This table holds 9 crystals that contain tantalum. The volume per atom, maximum zone-centre phonon frequency without LO shift, minimum optical phonon frequency and formation energy shown for each were calculated with MACE-MPA-0 in MACE.

| crystal | structure | volume per atom (Å³) | max. phonon at Γ, no LO shift (cm⁻¹) | min. optical phonon at Γ (cm⁻¹) | formation energy (eV/atom) |
|---|---|---|---|---|---|
| Ta2Nb3P5 | Immm | 16.0 | 406.20 | -85.61 | -0.5603 |
| HfTaSi4 | P2/c | 15.3 | 340.37 | 89.36 | -0.4475 |
| ZrTa2NbO8 | P-4m2 | 11.0 | 578.41 | -129.43 | -2.7678 |
| Ta2Nb3N5 | Immm | 11.1 | 523.90 | -129.96 | -0.9408 |
| TaMo2N3 | P-62m | 10.3 | 586.38 | 146.75 | -0.5694 |
| HfTaO4 | R-3m | 10.6 | 528.82 | 77.06 | -3.1056 |
| Ta3NbSe10 | Cm | 28.3 | 258.64 | -46.62 | -0.4323 |
| Ta3Ir | Pm-3n | 17.0 | 204.96 | 77.96 | -0.4553 |
| Ta3Nb5 | Pmmm | 18.3 | 203.77 | 62.74 | -0.0049 |

As a rule, where the maximum zone-centre phonon frequency without LO shift is higher, the volume per atom is smaller. There are exceptions, such as Ta2Nb3P5 and HfTaSi4: Ta2Nb3P5 has the higher maximum zone-centre phonon frequency without LO shift (406.20 cm⁻¹ against 340.37 cm⁻¹), yet its volume per atom is larger (16.0 Å³ against 15.3 Å³). The volume per atom ranges from 10.3 Å³ for TaMo2N3 up to 28.3 Å³ for Ta3NbSe10. A word on reading the phonon frequencies below: any negative value is really an imaginary frequency shown with a minus sign. Such a frequency means that the structure is not stable in this form.